Crystals of space group P-3m1: density, elastic constant C13, maximum zone-centre phonon frequency without LO shift and shear modulus

Calculated with MACE-MPA-0 in MACE, the density, elastic constant C13, maximum zone-centre phonon frequency without LO shift and shear modulus of 9 crystals of space group P-3m1 are set out below.

```
crystal     density (g/cm³)  C13 (GPa)  max. phonon at Γ, no LO shift (cm⁻¹)  shear modulus (GPa)
VWC2                 10.692        273                                 632.6                  212
Lu3Sb2S               8.810         55                                 211.4                   41
TaNb2P3               8.434        132                                 342.6                   82
CrMo3C2N2             8.419        271                                 610.7                  161
MnFe3Co2              8.190         73                                 254.9                   86
Nb6CN2                8.001        172                                 592.8                   77
VMoTe2                7.727         61                                 162.0                   36
CdSnPb4Te6            7.480         30                                 137.0                   16
Ba3Ta2SnO9            7.136         81                                 753.8                   41
```

The values of elastic constant C13 span the interval between CdSnPb4Te6, with 30 GPa, and VWC2, with 273 GPa. The elastic constants C13 and shear moduli broadly rise together: crystals with a higher elastic constant C13 mostly show a higher shear modulus. The tendency does not hold for Nb6CN2 and MnFe3Co2. Here the crystal with the higher elastic constant C13, Nb6CN2 (172 GPa against 73 GPa), has the lower shear modulus (77 GPa against 86 GPa). The 3 crystals that contain carbon have a mean elastic constant C13 of 239 GPa, against 72 GPa for the rest.